Computed maximum zone-centre phonon frequency without LO shift and lattice parameter c of crystals of space group Amm2

Here 6 crystals of space group Amm2 appear with their maximum zone-centre phonon frequency without LO shift and lattice parameter c, each computed with rVV10 using the unnamed plane-wave code.

| crystal | max. phonon at Γ, no LO shift (cm⁻¹) | c (Å) |
|---|---|---|
| In2ICl | 118 | 12.402 |
| WMoS6 | 517 | 18.032 |
| Sn2AsBr | 182 | 12.351 |
| WMoSe6 | 334 | 16.949 |
| InB2N3 | 1388 | 15.608 |
| Ag2ICl | 141 | 12.441 |

InB2N3 has the highest maximum zone-centre phonon frequency without LO shift in the table, 1388 cm⁻¹, and In2ICl the lowest, 118 cm⁻¹. A higher maximum zone-centre phonon frequency without LO shift tends to go with a larger lattice parameter c. Sn2AsBr breaks the pattern relative to In2ICl. Its maximum zone-centre phonon frequency without LO shift is higher (182 cm⁻¹ against 118 cm⁻¹), and still its lattice parameter c is smaller (12.351 Å against 12.402 Å).